**Table of longitudinal speed of sound and mean nearest-neighbour distance for crystals of two elements**

We use Quantum ESPRESSO 7.5 to calculate, with rev-vdW-DF2, the longitudinal speed of sound and mean nearest-neighbour distance of 10 crystals of two elements. The table collects the results.

```
crystal,structure,longitudinal speed of sound (km/s),mean nearest-neighbour distance (Å)
TlCl,Cmcm,2.08,3.0093
InCl,Cmcm,2.51,2.8767
PbSe,rock salt,3.30,3.0841
SiSe2,I-42d,3.43,2.3103
CdO,rock salt,4.97,2.3716
ZnO,P4_2/mnm,5.63,1.9504
AlN,zinc blende,10.58,1.9040
AlN,NiAs type,11.07,2.0484
BP,wurtzite,11.32,1.9620
BN,wurtzite,16.00,1.5654
```

The mean nearest-neighbour distance and the longitudinal speed of sound mostly move in opposite directions in this table. The tendency fails for AlN (NiAs type) against ZnO: the mean nearest-neighbour distance of AlN (NiAs type) is larger (2.0484 Å versus 1.9504 Å), and still its longitudinal speed of sound is higher (11.07 km/s versus 5.63 km/s). Compare ZnO and BP. Their mean nearest-neighbour distance nearly matches (1.9504 Å, 1.9620 Å), while the longitudinal speed of sound clearly differs (5.63 km/s, 11.32 km/s).